For 11 crystals of space group Cm, the table gives transverse speed of sound and mean nearest-neighbour distance as calculated with PET-OMAD-S in UPET. Unlike the other columns, the mean atomic mass comes from the formula alone.

```
crystal      transverse speed of sound (km/s)  mean nearest-neighbour distance (Å)  mean atomic mass (u)
TaNbBi2                                   1.8                                2.843                 173.0
TaAgW3                                    2.1                                2.695                 168.1
Cd8Te6SeS                                 1.5                                2.690                 111.0
Al3Ga2Sb4As                               2.5                                2.579                  78.2
Mg3ZnSe4                                  2.0                                2.504                  56.8
Si3Ge5SnPb                                2.4                                2.454                  77.3
TaNbMo4P6                                 3.7                                2.450                  70.3
HfNb5C3N3                                 4.0                                2.184                  60.1
Sc3AlGaN5                                 5.3                                2.121                  30.2
ZrSi2Ge2C                                 2.3                                2.101                  50.8
Si9SnC2                                   2.7                                2.098                  33.0
```

- A higher transverse speed of sound tends to go with a smaller mean nearest-neighbour distance.
- Compare TaNbMo4P6 with ZrSi2Ge2C: transverse speed of sound 3.7 km/s against 2.3 km/s, mean nearest-neighbour distance 2.450 Å against 2.101 Å. The transverse speed of sound of TaNbMo4P6 is higher, and still its mean nearest-neighbour distance is larger.
- The transverse speed of sound is highest for Sc3AlGaN5 and lowest for Cd8Te6SeS, at 5.3 km/s and 1.5 km/s.

The calculations do not settle whether these crystals can be made, and some of them have never existed outside paper.